## Table of bulk modulus and lattice parameter c for crystals of space group P-31m

Here we list 9 crystals of space group P-31m together with their bulk modulus and lattice parameter c. The values are results of rVV10 calculations that we run in the unnamed code.

```
crystal   bulk modulus (GPa)   c (Å)
HfTi2Se6                  37  6.1145
ScSiS3                    35  6.3852
ScSiSe3                   32  6.6729
GaGeTe3                   27  7.0907
ScSiTe3                   28  7.1266
GeBiTe3                   26  7.1388
AlGeTe3                   29  7.1453
InGeTe3                   27  7.1560
AlSnTe3                   27  7.3023
```

Of all crystals in the table, HfTi2Se6 has the highest bulk modulus (37 GPa) and GeBiTe3 the lowest (26 GPa). In most cases, a larger lattice parameter c goes together with a lower bulk modulus. Compare AlGeTe3 with GaGeTe3: AlGeTe3 has the larger lattice parameter c, 7.1453 Å against 7.0907 Å, while its bulk modulus of 29 GPa is higher than the 27 GPa of GaGeTe3. We see the same break for InGeTe3 compared with GeBiTe3. The lattice parameter c of InGeTe3 is larger, at 7.1560 Å against 7.1388 Å for GeBiTe3, while its bulk modulus is higher, at 27 GPa against 26 GPa. A mean bulk modulus of 27 GPa holds for the 6 crystals that contain tellurium, against 35 GPa for the remaining ones.